The formation energy, lattice parameter b and volume per atom of crystals of space group Pnma that contain selenium

None of the values in this table are measured. The formation energy, lattice parameter b and volume per atom of these 7 crystals of space group Pnma that contain selenium come from LDA calculations carried out in CP2K. One column is not a result of the calculations at all: the mean atomic mass is given by the formula.

```json
[
  {"crystal": "CuPSe", "formation energy (eV/atom)": -0.144, "b (Å)": 3.72, "volume per atom (Å³)": 18.7, "mean atomic mass (u)": 57.83},
  {"crystal": "SbAsSe3", "formation energy (eV/atom)": -0.148, "b (Å)": 3.82, "volume per atom (Å³)": 24.6, "mean atomic mass (u)": 86.72},
  {"crystal": "InSe", "formation energy (eV/atom)": -0.387, "b (Å)": 3.93, "volume per atom (Å³)": 25.0, "mean atomic mass (u)": 96.90},
  {"crystal": "ScSbSe3", "formation energy (eV/atom)": -0.957, "b (Å)": 3.93, "volume per atom (Å³)": 22.8, "mean atomic mass (u)": 80.73},
  {"crystal": "GaSbSe3", "formation energy (eV/atom)": -0.338, "b (Å)": 3.93, "volume per atom (Å³)": 25.9, "mean atomic mass (u)": 85.68},
  {"crystal": "Sb2Se3", "formation energy (eV/atom)": -0.213, "b (Å)": 3.97, "volume per atom (Å³)": 26.1, "mean atomic mass (u)": 96.09},
  {"crystal": "BiSbSe3", "formation energy (eV/atom)": -0.253, "b (Å)": 4.03, "volume per atom (Å³)": 26.6, "mean atomic mass (u)": 113.53}
]
```

As a rule, the crystals with a larger lattice parameter b also have a larger volume per atom, though the rule is not strict. A counterexample is ScSbSe3, which has a larger lattice parameter b than SbAsSe3 (3.93 Å against 3.82 Å) and still a volume per atom that is smaller (22.8 Å³ against 24.6 Å³). The lattice parameter b runs from 3.72 Å for CuPSe up to 4.03 Å for BiSbSe3. As a rule, volumes from LDA are slightly smaller than measured, so the densities are slightly overestimated.